PBE+D3 calculations in SIESTA gave the volume per atom and effective electron mass listed here for 7 crystals that contain lanthanum.

```
crystal,structure,volume per atom (Å³),electron mass (mₑ)
La2TeS2,I4/mmm,30.0,0.38
RbLaO2,R-3m,19.8,0.68
KLaO2,R-3m,18.6,0.82
NaLaO2,R-3m,16.2,0.45
LaBO3,P2_1/m,12.9,2.72
La2AlGaO6,C2/m,11.5,0.66
LaAlO3,cubic perovskite,11.0,0.55
```

Here volume per atom and effective electron mass vary without a clear connection. Down one group (NaLaO2 16.2 Å³, KLaO2 18.6 Å³, RbLaO2 19.8 Å³), the volume per atom increases at every step.